Maximum gap near the Fermi level and substitution energy across indium-doped crystals that contain oxygen

The table lists 12 indium-doped crystals that contain oxygen with their maximum gap near the Fermi level and substitution energy. I calculated all values with PBEsol in GPAW.

| crystal | crystal structure | defect | max. gap near the Fermi level (eV) | substitution energy (eV) |
|---|---|---|---|---|
| ZrHfO4 | Cmmm | In-doped, cell of 24 atoms | 3.59 | 7.698 |
| MgZnSi2O6 | R3 | In-doped, cell of 40 atoms | 3.53 | 5.643 |
| TiO2 | I4_1/amd | In-doped, +2.4% biaxial strain in the (001) plane, cell of 24 atoms | 3.51 | 7.281 |
| Mg5ZnO6 | C2/m | In-doped, cell of 24 atoms | 2.64 | 5.051 |
| SrSnO3 | Imma | In-doped, cell of 30 atoms | 2.06 | 2.515 |
| Mg3CdO4 | Amm2 | In-doped, cell of 32 atoms | 1.68 | -0.254 |
| Mg2Pt3O8 | R-3m | In-doped, cell of 26 atoms | 1.60 | 3.055 |
| MgZnO2 | P3m1 | In-doped, −1.5% biaxial strain in the (0001) plane, cell of 36 atoms | 1.28 | 3.546 |
| Zn2Sn3O8 | P6_3mc | In-doped, cell of 26 atoms | 1.12 | 0.084 |
| GeSnO4 | Pmn2_1 | In-doped, cell of 24 atoms | 1.11 | 2.374 |
| GeSn3O8 | Cmmm | In-doped, cell of 24 atoms | 1.04 | 2.257 |
| RbKSn2O3 | R-3m | In-doped, cell of 28 atoms | 0.75 | 1.177 |

- The substitution energy and the maximum gap near the Fermi level tend to rise together in this table.
- Compare In-doped GeSnO4 with In-doped Mg3CdO4: In-doped GeSnO4 has the higher substitution energy (2.374 eV versus -0.254 eV), but a maximum gap near the Fermi level (1.11 eV) that is smaller than that of In-doped Mg3CdO4 (1.68 eV).
- The highest substitution energy in the table belongs to In-doped ZrHfO4, at 7.698 eV, and the lowest to In-doped Mg3CdO4, at -0.254 eV.
- The crystals that contain tin, 5 in number, average 1.681 eV in substitution energy, while the rest average 4.574 eV.

Defect energies are for neutral defects, with atoms exchanged with the pure elements.